Crystals that contain antimony and their band gaps

I calculated the band gaps of 11 crystals that contain antimony with PBE0@PBE, running GPAW, and set out the values in the table below. The geometries come from an earlier relaxation with PBE. The mean atomic mass in the table is not a result of the calculations. It follows directly from the chemical formula.

\begin{tabular}{lrr}
\hline
crystal & mean atomic mass (u) & band gap (eV) \\
\hline
MgSb2O6 (P4\_2/mnm) & 40.42 & 3.48 \\
Sr2SbPO6 (Fm-3m) & 42.40 & 3.63 \\
Al2SbP (R3m) & 51.67 & 1.64 \\
BaSb2O6 (P-31m) & 52.98 & 5.22 \\
Sn4BiSb3O14 (R-3m) & 57.87 & 3.76 \\
Al3SbAs2 (P3m1) & 58.76 & 1.94 \\
Al5GaSb2As4 (P1) & 62.32 & 2.17 \\
Al2SbAs (R3m) & 62.66 & 1.58 \\
GaPb2SbO6 (P4/mmm) & 70.19 & 2.42 \\
AlInSbP (Pmm2) & 73.63 & 1.28 \\
BiSb (R3m) & 165.37 & 0.52 \\
\hline
\end{tabular}

Of the crystals in the table, BaSb2O6 has the largest band gap, 5.22 eV, and BiSb the smallest, 0.52 eV. I find that mean atomic mass and band gap tend to move in opposite directions: where the mean atomic mass is higher, the band gap is usually smaller.

I note an exception in BaSb2O6 and MgSb2O6. Although BaSb2O6 has a higher mean atomic mass (52.98 u) than MgSb2O6 (40.42 u), its band gap of 5.22 eV is larger than the 3.48 eV found for MgSb2O6. A further exception concerns GaPb2SbO6 and Al2SbP: GaPb2SbO6 has the higher mean atomic mass (70.19 u against 51.67 u), yet its band gap of 2.42 eV is larger than the 1.64 eV of Al2SbP. I have separated the 5 crystals that contain oxygen from the rest. Their mean band gap is 3.70 eV, against 1.52 eV for the others.